# Calculated densities of states near the Fermi level of crystals of space group Pmmm that contain boron

Calculations with FLEUR at the PBE level have now been completed for 9 crystals of space group Pmmm that contain boron, and the table gives their densities of states near the Fermi level. The crystal structures used here had been relaxed beforehand with PBEsol. Unlike the other columns, the mean atomic mass comes from the formula and not from the calculations.

```
crystal  DOS within 0.2 eV of the Fermi level (states/eV per atom)  mean atomic mass (u)
ZnPbB4                                                       0.248                 52.64
YTaB4                                                        0.118                 52.18
Cr3TlB4                                                      0.633                 50.45
ZnSnB4                                                       0.214                 37.89
YNbB4                                                        0.132                 37.51
ZnInB4                                                       0.142                 37.24
Cr3GaB4                                                      0.548                 33.62
ZnGeB4                                                       0.210                 30.21
Cr3AlB4                                                      0.474                 28.28
```

As far as this table goes, knowing the mean atomic mass says little about the density of states near the Fermi level. Among these crystals, Cr3TlB4 has the highest density of states near the Fermi level (0.633 states/eV per atom) and YTaB4 the lowest (0.118 states/eV per atom).